Lattice parameter a, formation energy and density for crystals of space group P3m1 that contain selenium

Calculations with rev-vdW-DF2 in VASP provided the lattice parameter a, formation energy and density for the 7 crystals of space group P3m1 that contain selenium in the following table. Unlike the other columns, the mean atomic mass follows from the formula alone and was not calculated.

<table>
<tr><th>crystal</th><th>a (Å)</th><th>mean atomic mass (u)</th><th>formation energy (eV/atom)</th><th>density (g/cm³)</th></tr>
<tr><td>SnPbSe3</td><td>4.02</td><td>112.56</td><td>-0.367</td><td>6.8</td></tr>
<tr><td>Sn4Se7S</td><td>3.84</td><td>88.31</td><td>-0.357</td><td>5.7</td></tr>
<tr><td>ReSn2Se3S3</td><td>3.68</td><td>84.08</td><td>-0.272</td><td>6.1</td></tr>
<tr><td>ZrWTe3Se</td><td>3.66</td><td>122.81</td><td>-0.506</td><td>7.7</td></tr>
<tr><td>TiSnSe2S2</td><td>3.63</td><td>64.77</td><td>-0.829</td><td>4.8</td></tr>
<tr><td>Ti3WTe6Se2</td><td>3.61</td><td>104.25</td><td>-0.555</td><td>6.8</td></tr>
<tr><td>TiReTeSeS2</td><td>3.41</td><td>84.13</td><td>-0.606</td><td>6.6</td></tr>
</table>

The lattice parameter a ranges from 3.41 Å for TiReTeSeS2 to 4.02 Å for SnPbSe3. There is a tendency for the formation energy to be higher where the lattice parameter a is larger. Compared with ReSn2Se3S3, SnPbSe3 has the larger lattice parameter a (4.02 Å against 3.68 Å), but its formation energy, -0.367 eV/atom, is lower than the -0.272 eV/atom of ReSn2Se3S3. With almost equal lattice parameter a, 3.68 Å for ReSn2Se3S3 and 3.66 Å for ZrWTe3Se, the two differ clearly in formation energy: -0.272 eV/atom against -0.506 eV/atom. Split by whether they contain titanium, the crystals give mean values of lattice parameter a of 3.55 Å for the 3 that do and 3.80 Å for those that do not.